The calculations used PBE as implemented in VASP. They were carried out for 17 crystals that contain titanium. The table gives the resulting minimum direct gap and mean nearest-neighbour distance. Mean atomic masses come from the formulas alone. No calculation was needed for them.

| crystal | structure | minimum direct gap (eV) | mean nearest-neighbour distance (Å) | mean atomic mass (u) |
|---|---|---|---|---|
| Mg2TiO4 | Imma | 2.66 | 1.9859 | 22.9 |
| Mg2TiGeO6 | R3 | 3.21 | 1.9177 | 26.5 |
| Ti3GeO8 | P-4m2 | 2.31 | 1.9300 | 28.7 |
| TiVO3 | R3c | 0.56 | 1.9775 | 29.4 |
| TiGeO4 | P-6m2 | 3.92 | 1.7777 | 30.7 |
| Zr2TiSiO8 | P-4m2 | 1.98 | 1.9450 | 32.2 |
| HfTiSi2O8 | Pm | 1.76 | 1.8557 | 34.2 |
| SrCaTiO4 | I4mm | 2.14 | 2.0809 | 34.2 |
| ZrTiGe2O6 | I4mm | 2.82 | 1.9607 | 38.0 |
| Ti2AgSbO6 | R3 | 2.57 | 1.9861 | 42.1 |
| NaTi2BiO6 | R3 | 2.82 | 1.9761 | 42.4 |
| TiSnO3 | cubic perovskite | 1.13 | 2.1370 | 42.9 |
| CaTi2PbO6 | Pmm2 | 2.92 | 1.9728 | 43.9 |
| ZrHf2TiO8 | C222 | 2.96 | 2.0181 | 52.0 |
| Sr2TiPbO6 | Amm2 | 1.69 | 2.0751 | 52.6 |
| Hf3TiO8 | P4/mmm | 1.44 | 2.1673 | 59.3 |
| HfTiPb2S6 | Pmm2 | 1.10 | 2.4514 | 83.3 |

- No crystal in the table exceeds the mean nearest-neighbour distance of HfTiPb2S6, which is 2.4514 Å. None falls below that of TiGeO4, which is 1.7777 Å.
- Where the mean nearest-neighbour distance is larger, the mean atomic mass is mostly higher too.
- Compare Mg2TiO4 with HfTiSi2O8. Mg2TiO4 has the larger mean nearest-neighbour distance of the two, 1.9859 Å against 1.8557 Å. Its mean atomic mass is still lower, 22.9 u against 34.2 u. This pair is an exception.
- SrCaTiO4 and CaTi2PbO6 likewise contradict the tendency. Of the two, SrCaTiO4 has the larger mean nearest-neighbour distance (2.0809 Å versus 1.9728 Å). The mean atomic mass of SrCaTiO4 (34.2 u) is still lower than that of CaTi2PbO6 (43.9 u).